Here we look at 8 films that contain fluorine. Their ionisation energy, electron affinity and band gap were calculated with PBEsol in VASP and are given in the table. The crystal structures had been relaxed with PBE before these calculations.

| crystal | crystal structure | film | ionisation energy (eV) | electron affinity (eV) | band gap (eV) |
|---|---|---|---|---|---|
| MgF2(001) | Pa-3 | 7.5 Å | 8.2 | 2.848 | 5.3 |
| Rb2SnF6(10-10) | P-3m1 | 21.4 Å | 7.4 | 2.283 | 5.1 |
| BiF3(100) | Pnma | 9.8 Å | 7.7 | 3.316 | 4.4 |
| RbNaTiF6(110) | F-43m | 12.0 Å | 8.3 | 4.039 | 4.3 |
| CaHF(110) | half-Heusler | 7.7 Å | 4.9 | 0.922 | 4.0 |
| Na3HF2(100) | C2/m | 5.0 Å | 4.3 | 1.045 | 3.2 |
| CdF2(110) | fluorite | 7.7 Å | 7.5 | 4.800 | 2.7 |
| LuYSe2F2(11-20) | R-3m | 8.1 Å | 5.3 | 3.104 | 2.2 |

Of the crystals in the table, CdF2(110) has the largest electron affinity, at 4.800 eV, and CaHF(110) has the smallest electron affinity, at 0.922 eV. Crystals with a higher ionisation energy mostly have a larger electron affinity as well. Not every pair fits. MgF2(001) has an ionisation energy of 8.2 eV and CdF2(110) one of 7.5 eV, so the ionisation energy of MgF2(001) is higher, but the electron affinity of MgF2(001) is smaller: 2.848 eV, compared with 4.800 eV for CdF2(110). Rb2SnF6(10-10) and CdF2(110) have nearly the same ionisation energy (7.4 eV and 7.5 eV) but clearly different electron affinities: 2.283 eV and 4.800 eV.